## Band gap, ionisation energy and electron affinity of films that contain arsenic

Calculated band gap, ionisation energy and electron affinity of 8 films that contain arsenic. Method r2SCAN, program unnamed. Prior structure relaxation: PBEsol.

\begin{tabular}{lrrrrr}
\hline
crystal & crystal structure & film & band gap (eV) & ionisation energy (eV) & electron affinity (eV) \\
\hline
In2SbAs(11-20) & R3m & 11.1 Å & 0.758 & 4.88 & 4.1 \\
AlB2AsP2(11-20) & P3m1 & 6.7 Å & 0.517 & 5.19 & 4.7 \\
Al3Ga2SbAs4(11-20) & R3m & 8.1 Å & 1.169 & 5.29 & 4.1 \\
MgSnAs2(11-20) & R3m & 8.6 Å & 0.844 & 5.36 & 4.5 \\
In5As3N2(11-20) & R3m & 4.0 Å & 1.703 & 5.46 & 3.8 \\
AlGaIn2As4(010) & Cm & 4.2 Å & 1.900 & 5.47 & 3.6 \\
Al2InAsP2(11-20) & P3m1 & 6.0 Å & 0.781 & 5.68 & 4.9 \\
Al3InAs4(010) & Cm & 4.1 Å & 2.277 & 5.87 & 3.6 \\
\hline
\end{tabular}

Band gap tends to fall as electron affinity rises in this table. MgSnAs2(11-20) and In2SbAs(11-20) go against this. MgSnAs2(11-20) has the larger electron affinity (4.5 eV against 4.1 eV) but a larger band gap (0.844 eV against 0.758 eV). 5 crystals contain indium. Their mean electron affinity is 4.0 eV, that of the others 4.4 eV.